The table below lists the outward shift of the neighbours and maximum shift of a host atom of 15 barium vacancies, all calculated with PET-OMAD-S in UPET.

\begin{tabular}{lrrrr}
\hline
crystal & crystal structure & defect & mean outward shift of neighbours (Å) & max. shift of a host atom (Å) \\
\hline
BaZnGaPt & R3m & Ba vacancy, cell of 31 atoms & -0.03 & 0.73 \\
BaPbSO6 & F-43m & Ba vacancy, cell of 35 atoms & 0.23 & 0.48 \\
Ba7Ga4As9 & Pmmn & Ba vacancy (7-fold site), cell of 39 atoms & -0.02 & 0.42 \\
KBaNa4 & P-6m2 & Ba vacancy, cell of 35 atoms & 0.00 & 0.26 \\
Ba2LaTaCu2O8 & P4/mmm & Ba vacancy, cell of 27 atoms & 0.05 & 0.22 \\
BaIr2B2 & I4/mmm & Ba vacancy, cell of 24 atoms & -0.01 & 0.21 \\
Ba3Ti2TaO9 & Cmmm & Ba vacancy (site 1 of 2), cell of 29 atoms & 0.05 & 0.19 \\
Ba & bcc & Ba vacancy, cell of 31 atoms & -0.17 & 0.17 \\
BaPtP & P2\_13 & Ba vacancy, cell of 23 atoms & -0.02 & 0.14 \\
BaAl2 & cubic Laves & Ba vacancy, cell of 23 atoms & -0.05 & 0.14 \\
BaPtSi3 & I4mm & Ba vacancy, cell of 24 atoms & -0.06 & 0.12 \\
BaAg2As2 & I4/mmm & Ba vacancy, cell of 24 atoms & -0.04 & 0.11 \\
BaSi2 & CdI2 type & Ba vacancy, cell of 26 atoms & 0.01 & 0.10 \\
BaSrZrNbO6 & F-43m & Ba vacancy, cell of 39 atoms & 0.08 & 0.08 \\
BaAl4 & I4/mmm & Ba vacancy, cell of 44 atoms & -0.03 & 0.06 \\
\hline
\end{tabular}

No clear pattern links maximum shift of a host atom and outward shift of the neighbours among these crystals. Looking at outward shift of the neighbours alone, the Ba vacancy in BaPbSO6 leads with 0.23 Å, and the Ba vacancy in Ba trails with -0.17 Å.